## Calculated density of states near the Fermi level and maximum atomic spin moment for a set of point defects in crystals that contain cobalt

The following table summarizes calculated density of states near the Fermi level and maximum atomic spin moment for 10 point defects in crystals that contain cobalt. The calculations employed PBE as implemented in GPAW. The crystal structures entering these calculations had been optimized with PBEsol.

```
crystal   crystal structure                                          defect  DOS within 0.4 eV of the Fermi level (states/eV per atom)  max. spin moment of an atom (μB)
Al7Co                 P-6m2                      Cu-doped, cell of 32 atoms                                                      0.443                             0.004
Al2CoNi              P4/mmm                                          25% Pt                                                      0.482                             0.610
Co3Sn2S2               R-3m                      Ge-doped, cell of 28 atoms                                                      0.550                             0.213
Co3RuSi4                 R3                                          25% Al                                                      0.587                             0.484
TiCo2Sn             Heusler                                          25% Ni                                                      0.686                             1.092
FeCo4Ni                P3m1  25% Ga, +1% biaxial strain in the (0001) plane                                                      0.982                             2.325
Co2AuSn               P-6m2                                          25% Pd                                                      1.088                             1.230
CoNiPd                 P3m1                                          25% Mn                                                      1.119                             3.212
Co                      fcc                      Fe-doped, cell of 27 atoms                                                      1.131                             2.485
Co3Ir                 P-6m2             Co-on-Ir antisite, cell of 36 atoms                                                      1.142                             1.699
```

The density of states near the Fermi level ranges from 0.443 states/eV per atom for Cu-doped Al7Co to 1.142 states/eV per atom for the Co-on-Ir antisite in Co3Ir. A larger maximum atomic spin moment is, for the most part, accompanied by a higher density of states near the Fermi level. A counterexample is given by CoNiPd with 25% Mn and the Co-on-Ir antisite in Co3Ir. With a maximum atomic spin moment of 3.212 μB, CoNiPd with 25% Mn exceeds the Co-on-Ir antisite in Co3Ir (1.699 μB) in this respect, but its density of states near the Fermi level, 1.119 states/eV per atom, is lower than the 1.142 states/eV per atom found for the Co-on-Ir antisite in Co3Ir.